For 14 films that contain titanium, the density of states near the Fermi level and maximum atomic spin moment were calculated with PBEsol, using the unnamed plane-wave code, and are given below.

```
crystal              crystal structure                     film  DOS within 0.2 eV of the Fermi level (states/eV per atom)  max. spin moment of an atom (μB)
Ba2TiMnSe6(10-10)                P-3m1                   12.0 Å                                                       0.30                              2.68
TiFeO3(10-11)                      R-3                    8.3 Å                                                       0.31                              3.22
Ba2TiMnTeSe5(10-10)                  –  12 Å, Te at the surface                                                       0.36                              2.69
ZrTi3CrN5(110)                    I4mm                    4.3 Å                                                       0.48                              1.38
Ti3CrCN3(010)                       Cm                    4.5 Å                                                       0.54                              1.24
TiRuO4(010)                       Cmmm                    9.9 Å                                                       0.54                              0.65
Ti2Cr2BiSb3(10-10)                   –  14 Å, Bi at the surface                                                       0.56                              2.86
Ti3V10Mo2C10(11-20)                  –   7 Å, Mo at the surface                                                       0.71                              0.29
Ti20Al9Ga6(0001)                     –  11 Å, Ga at the surface                                                       0.94                              0.22
TiCo3(111)                           –   8 Å, Co at the surface                                                       1.06                              1.30
TiAu(110)                            –   7 Å, Au at the surface                                                       1.08                              0.69
TiAlCo4Cu2(001)                      –   8 Å, Ti at the surface                                                       1.08                              1.12
Ti3CuAu2(110)                        –   7 Å, Cu at the surface                                                       1.12                              0.74
Ti3Sn(110)                       Fm-3m                    4.6 Å                                                       1.36                              0.17
```

Where the density of states near the Fermi level was higher, the maximum atomic spin moment was usually smaller. TiCo3(111) and TiRuO4(010) went against this. With a density of states near the Fermi level of 1.06 states/eV per atom, TiCo3(111) exceeded TiRuO4(010), at 0.54 states/eV per atom, yet the maximum atomic spin moment of TiCo3(111) was 1.30 μB and thus larger than the 0.65 μB of TiRuO4(010). The calculated maximum atomic spin moment was largest for TiFeO3(10-11) (3.22 μB) and smallest for Ti3Sn(110) (0.17 μB).